Calculated with PBE in VASP, the mean nearest-neighbour distance and formation energy of 8 crystals that contain arsenic are collected in the table below. The mean atomic mass is not a calculated result but follows from the formula.

```json
[
  {"crystal": "RbCd4As3", "structure": "P4/mmm", "mean nearest-neighbour distance (Å)": 2.901, "mean atomic mass (u)": 95.0, "formation energy (eV/atom)": -0.238},
  {"crystal": "NaAgAs", "structure": "P6_3/mmc", "mean nearest-neighbour distance (Å)": 2.848, "mean atomic mass (u)": 68.6, "formation energy (eV/atom)": -0.154},
  {"crystal": "In5Sb4As", "structure": "Imm2", "mean nearest-neighbour distance (Å)": 2.798, "mean atomic mass (u)": 113.6, "formation energy (eV/atom)": -0.136},
  {"crystal": "NaCaAlAs2", "structure": "Pmmm", "mean nearest-neighbour distance (Å)": 2.783, "mean atomic mass (u)": 48.0, "formation energy (eV/atom)": -0.130},
  {"crystal": "Al2BiAs", "structure": "R3m", "mean nearest-neighbour distance (Å)": 2.565, "mean atomic mass (u)": 84.5, "formation energy (eV/atom)": -0.142},
  {"crystal": "Cu4SbAs", "structure": "P4mm", "mean nearest-neighbour distance (Å)": 2.552, "mean atomic mass (u)": 75.1, "formation energy (eV/atom)": 0.030},
  {"crystal": "ZnSnAs2", "structure": "P3m1", "mean nearest-neighbour distance (Å)": 2.549, "mean atomic mass (u)": 83.5, "formation energy (eV/atom)": -0.141},
  {"crystal": "AlB4As5", "structure": "Imm2", "mean nearest-neighbour distance (Å)": 2.130, "mean atomic mass (u)": 44.5, "formation energy (eV/atom)": 0.009}
]
```

The formation energy ranges from -0.238 eV/atom for RbCd4As3 to 0.030 eV/atom for Cu4SbAs. Crystals with a higher formation energy mostly have a smaller mean nearest-neighbour distance. An exception is In5Sb4As against Al2BiAs: In5Sb4As has the higher formation energy of the two (-0.136 eV/atom against -0.142 eV/atom), yet its mean nearest-neighbour distance of 2.798 Å is larger than that of Al2BiAs (2.565 Å).